A comparison of lattice parameter a and lattice parameter b for crystals of space group Pca2_1

The 6 crystals of space group Pca2_1 in the table below are compared by their lattice parameter a and lattice parameter b, which were computed with MACE at the MACE-MPA-0+D3(BJ) level. The mean atomic mass is included for comparison, and it is obtained from the chemical formula rather than from the calculations.

```
crystal,a (Å),b (Å),mean atomic mass (u)
NaGeNO,5.58,7.3671,31.4
ZrO2,5.30,5.1093,41.1
ZrS2,6.36,6.0611,51.8
HfO2,5.22,5.0294,70.2
HfS2,6.30,6.0406,80.9
HfSe2,6.61,6.3610,112.1
```

Of all the crystals in the table, NaGeNO has the largest lattice parameter b at 7.3671 Å, while HfO2 has the smallest lattice parameter b at 5.0294 Å. Crystals with a larger lattice parameter b tend to have a larger lattice parameter a as well, although this is a general tendency and not a strict rule. An example that breaks the trend is NaGeNO, whose lattice parameter b of 7.3671 Å is larger than the 6.0611 Å of ZrS2, but whose lattice parameter a of 5.58 Å is smaller than the 6.36 Å of ZrS2. The series HfO2 5.0294 Å, HfS2 6.0406 Å, HfSe2 6.3610 Å shows a steady rise in lattice parameter b as one element is replaced by the next one down its group.